# Formation energy and volume per atom of crystals that contain aluminium

For each of 11 crystals that contain aluminium, the table shows the formation energy and volume per atom. These are calculated values (rev-vdW-DF2, VASP).

```
crystal     structure  formation energy (eV/atom)  volume per atom (Å³)
Al4SnC2           R3m                       0.037                  15.7
Al3B5Sb8         Imm2                       0.594                  24.6
AlBN2            Pmma                      -0.919                  11.7
AlBSbN             Cm                      -0.180                  15.8
Al2CuSnS5        P3m1                      -0.778                  18.4
AlGaIn2Te4       P3m1                      -0.309                  33.6
AlB3Sb2N2        P3m1                       0.262                  14.6
ScAlSb2O6        Pmm2                      -2.337                  12.8
Sc6Al2O         Fm-3m                      -0.973                  18.9
AlBiSb2Te5       P3m1                      -0.137                  31.4
Al2TeSe           R3m                      -0.526                  28.2
```

Of all entries, Al3B5Sb8 has the highest formation energy (0.594 eV/atom) and ScAlSb2O6 the lowest formation energy (-2.337 eV/atom). Knowing the formation energy of a crystal in this table says little about its volume per atom.